# Band gaps across crystals of two elements

I ran TASK calculations in GPAW on 13 crystals of two elements, and the table below collects their band gaps. The crystal structures were relaxed beforehand with PBE. The mean atomic mass is not a calculated result. It follows directly from the formula.

```json
[
  {"crystal": "CoSi", "structure": "P2_13", "band gap (eV)": 0.000, "mean atomic mass (u)": 43.51},
  {"crystal": "WSe3", "structure": "P4/nmm", "band gap (eV)": 0.000, "mean atomic mass (u)": 105.19},
  {"crystal": "SiGe3", "structure": "P-4m2", "band gap (eV)": 0.739, "mean atomic mass (u)": 61.49},
  {"crystal": "CdTe", "structure": "wurtzite", "band gap (eV)": 1.868, "mean atomic mass (u)": 120.00},
  {"crystal": "SrTe2", "structure": "Pa-3", "band gap (eV)": 2.466, "mean atomic mass (u)": 114.27},
  {"crystal": "ZnSe", "structure": "zinc blende", "band gap (eV)": 2.696, "mean atomic mass (u)": 72.18},
  {"crystal": "GaN", "structure": "wurtzite", "band gap (eV)": 2.871, "mean atomic mass (u)": 41.87},
  {"crystal": "SiC", "structure": "P6_3mc", "band gap (eV)": 2.950, "mean atomic mass (u)": 20.05},
  {"crystal": "TiO2", "structure": "P4_2/nmc", "band gap (eV)": 3.254, "mean atomic mass (u)": 26.62},
  {"crystal": "AlN", "structure": "zinc blende", "band gap (eV)": 4.613, "mean atomic mass (u)": 20.49},
  {"crystal": "CaS", "structure": "zinc blende", "band gap (eV)": 5.702, "mean atomic mass (u)": 36.07},
  {"crystal": "SiO2", "structure": "rutile", "band gap (eV)": 7.422, "mean atomic mass (u)": 20.03},
  {"crystal": "SrF2", "structure": "fluorite", "band gap (eV)": 10.241, "mean atomic mass (u)": 41.87}
]
```

For SiC and SiO2, a near match in mean atomic mass (20.05 u, 20.03 u) comes with a clear gap in band gap (2.950 eV, 7.422 eV). Where the mean atomic mass is higher, the band gap is usually smaller. I note an exception in SrF2 and SiC. The mean atomic mass is 41.87 u for SrF2 and 20.05 u for SiC, and the band gap is 10.241 eV and 2.950 eV, so the band gap of SrF2 is larger.